# Band gap, effective electron mass and effective hole mass for a set of crystals of three elements

For 9 crystals of three elements, we calculated band gap, effective electron mass and effective hole mass with PBE+D3, using PySCF. The results are given in the following table. Before these calculations, all structures were relaxed with PBEsol. Only the mean atomic mass is not a calculated quantity here. It is fixed by the formula.

```
crystal                     mean atomic mass (u)  band gap (eV)  electron mass (mₑ)  hole mass (mₑ)
GaB3P4 (P-43m)                             28.26           0.42                 0.2           0.245
Al2SbAs (P-4m2)                            62.66           0.81                 0.1           0.195
GaIn3P4 (P-43m)                            67.26           0.82                 0.1           0.153
Ga3BP4 (P-43m)                             42.98           1.17                 0.3           0.312
CsPbI3 (cubic perovskite)                 144.16           1.20                 0.1           0.112
CsPbBr3 (cubic perovskite)                115.96           1.67                 0.2           0.155
LiInS2 (R3m)                               46.47           1.77                 0.4           0.799
CsPbCl3 (cubic perovskite)                 89.29           1.87                 0.3           0.178
K4I3Cl (Im-3m)                             71.57           3.64                 0.3           0.755
```

The effective hole mass and the effective electron mass tend to rise together: a larger effective hole mass usually comes with a larger effective electron mass. An exception is found in GaB3P4 and CsPbCl3. The effective hole mass is 0.245 mₑ for GaB3P4 and 0.178 mₑ for CsPbCl3, so GaB3P4 has the larger effective hole mass, while its effective electron mass, 0.2 mₑ, is smaller than that of CsPbCl3, 0.3 mₑ.

As is usual for PBE+D3, the calculated band gaps are likely smaller than measured ones.